Calculations with PBE, performed in VASP 6.6.1, provide the lattice parameter a and net spin moment per atom of the 8 crystals of space group Pmmn that contain bismuth tabulated below.

```
crystal	a (Å)	net moment per atom (μB)
RbK5NiBi5	5.626	0.00
K6NiBi5	5.578	0.00
Rb6NiHgBi4	5.843	0.00
K6NiBi3Sb2	5.539	0.00
Ba6MnBi5	4.922	0.36
K6FeBi5	5.635	0.25
Rb2K4MnBi5	5.649	0.37
Sc3Ni6Bi2Sb3	4.117	0.00
```

Among the entries, Rb6NiHgBi4 has the largest lattice parameter a, at 5.843 Å, and Sc3Ni6Bi2Sb3 has the smallest lattice parameter a, at 4.117 Å. The lattice parameter a and the net spin moment per atom do not appear to be related in any systematic way for these crystals. The crystals K6NiBi5 and K6FeBi5 have nearly the same lattice parameter a (5.578 Å and 5.635 Å) but clearly different values of net spin moment per atom (0.00 μB and 0.25 μB).